The table below lists the mean nearest-neighbour distance and surface energy of 12 films with (11-20) faces, as calculated with PBEsol in Quantum ESPRESSO.

```
crystal            crystal structure    film  mean nearest-neighbour distance (Å)  surface energy (J/m²)
MgO2(11-20)                     R-3m   6.3 Å                                 1.65                  1.470
SnPb4TeSe4(11-20)                R3m   8.7 Å                                 2.85                  0.352
HgGeSb2(11-20)                   R3m   6.7 Å                                 2.65                  0.314
Sc3InN4(11-20)                  R-3m   4.8 Å                                 2.17                  2.776
Y2C(11-20)                      R-3m  10.7 Å                                 2.33                  1.377
ScTaN2(11-20)               P6_3/mmc   7.6 Å                                 2.09                  3.191
Nb4C3(11-20)                    R-3m   4.7 Å                                 2.06                  3.396
LiBiO3(11-20)                   R-3c   5.4 Å                                 1.99                  1.044
MgSiN2(11-20)                    R3m   4.6 Å                                 1.76                  1.428
Si3Ge5C2(11-20)                  R3m   5.4 Å                                 2.10                  0.735
SnPb4Se5(11-20)                 R-3m   8.6 Å                                 2.83                  0.355
Ga5Sb2As2P(11-20)                R3m   6.2 Å                                 2.46                  0.616
```

The largest mean nearest-neighbour distance in the table belongs to SnPb4TeSe4(11-20) (2.85 Å). The smallest belongs to MgO2(11-20) (1.65 Å). The data indicate that mean nearest-neighbour distance and surface energy tend to move in opposite directions. A larger mean nearest-neighbour distance is mostly accompanied by a lower surface energy. One exception is Sc3InN4(11-20), compared with LiBiO3(11-20). Although the mean nearest-neighbour distance of Sc3InN4(11-20) is larger (2.17 Å against 1.99 Å), its surface energy (2.776 J/m²) is higher than that of LiBiO3(11-20) (1.044 J/m²). For Nb4C3(11-20) and Si3Ge5C2(11-20), the mean nearest-neighbour distance differs only slightly (2.06 Å against 2.10 Å), whereas the surface energy differs markedly (3.396 J/m² against 0.735 J/m²).